What follows are calculated mean nearest-neighbour distance and net spin moment per atom for 10 crystals that contain hafnium. I did the calculations in VASP 6.6.1 at the PBE level. The mean atomic mass I list is simply worked out from the formula of each crystal.

```
crystal      structure  mean nearest-neighbour distance (Å)  mean atomic mass (u)  net moment per atom (μB)
Hf3Ni2Si3         Cmcm                               2.4583                 92.14                      0.00
HfAlFe2Sb         I4mm                               2.5383                 87.78                      0.00
Hf2CoPd3Si4       C222                               2.4468                 84.75                      0.08
Ba2HfVO6        P4/mmm                               2.1746                 60.01                      0.10
Zr2HfMoS8         C2/m                               2.5009                 59.45                      0.13
HfVO4            I-4m2                               1.9693                 48.90                      0.17
Hf4TiCrN6         Cmmm                               2.1683                 74.82                      0.24
HfV3O8           P-4m2                               1.9156                 38.28                      0.25
HfNiF6           Fm-3m                               2.0048                 43.90                      0.25
HfFe2PbO6          R32                               2.0147                 59.34                      0.68
```

I see a general trend: a higher mean atomic mass usually comes with a smaller net spin moment per atom. I'd point out Hf4TiCrN6 and Zr2HfMoS8 as a counterexample. Hf4TiCrN6 has a mean atomic mass of 74.82 u and Zr2HfMoS8 one of 59.45 u, while their net spin moments per atom are 0.24 μB and 0.13 μB, so the net spin moment per atom of Hf4TiCrN6 is larger. I find almost equal mean atomic masses for Ba2HfVO6 and HfFe2PbO6, 60.01 u and 59.34 u, yet the net spin moment per atom is 0.10 μB for one and 0.68 μB for the other.